**Table: distance to the site's neighbours and density of states near the Fermi level of point defects in crystals that contain silicon**

Below are the distance to the site's neighbours and density of states near the Fermi level of 10 point defects in crystals that contain silicon. None of these values is measured: each was calculated with PBEsol, using VASP.

```json
[
  {"crystal": "Pd6Si2Ge", "crystal structure": "P-62m", "defect": "As-doped, cell of 27 atoms", "mean distance to neighbours (Å)": 2.6458, "DOS within 0.4 eV of the Fermi level (states/eV per atom)": 0.2},
  {"crystal": "Ti2ZnCuSi4", "crystal structure": "P-4m2", "defect": "12.5% Ta", "mean distance to neighbours (Å)": 2.7470, "DOS within 0.4 eV of the Fermi level (states/eV per atom)": 0.2},
  {"crystal": "PdPtSi2", "crystal structure": "Pmn2_1", "defect": "25% Co", "mean distance to neighbours (Å)": 2.5680, "DOS within 0.4 eV of the Fermi level (states/eV per atom)": 0.3},
  {"crystal": "NiPt3Si4", "crystal structure": "Pm", "defect": "6.25% As", "mean distance to neighbours (Å)": 2.6226, "DOS within 0.4 eV of the Fermi level (states/eV per atom)": 0.3},
  {"crystal": "NbW2MoSi8", "crystal structure": "Cmmm", "defect": "12.5% Ga", "mean distance to neighbours (Å)": 2.6612, "DOS within 0.4 eV of the Fermi level (states/eV per atom)": 0.3},
  {"crystal": "CoNi3Si2Ge2", "crystal structure": "Pm", "defect": "25% Ga", "mean distance to neighbours (Å)": 2.4095, "DOS within 0.4 eV of the Fermi level (states/eV per atom)": 0.3},
  {"crystal": "YTaSi2", "crystal structure": "Pmc2_1", "defect": "25% Hf", "mean distance to neighbours (Å)": 2.8101, "DOS within 0.4 eV of the Fermi level (states/eV per atom)": 0.4},
  {"crystal": "Ga4SiPb", "crystal structure": "R3m", "defect": "As-doped, cell of 24 atoms", "mean distance to neighbours (Å)": 2.7155, "DOS within 0.4 eV of the Fermi level (states/eV per atom)": 0.4},
  {"crystal": "Zr2TiPdSi4", "crystal structure": "Pm", "defect": "12.5% Ge", "mean distance to neighbours (Å)": 2.8193, "DOS within 0.4 eV of the Fermi level (states/eV per atom)": 0.4},
  {"crystal": "CoRuSi", "crystal structure": "P-62m", "defect": "11.1% Ni", "mean distance to neighbours (Å)": 2.5222, "DOS within 0.4 eV of the Fermi level (states/eV per atom)": 1.1}
]
```

At the top of the range for distance to the site's neighbours is Zr2TiPdSi4 with 12.5% Ge, with 2.8193 Å. At the bottom is CoNi3Si2Ge2 with 25% Ga, with 2.4095 Å. The density of states near the Fermi level and the distance to the site's neighbours do not appear to be related in any clear way for these crystals.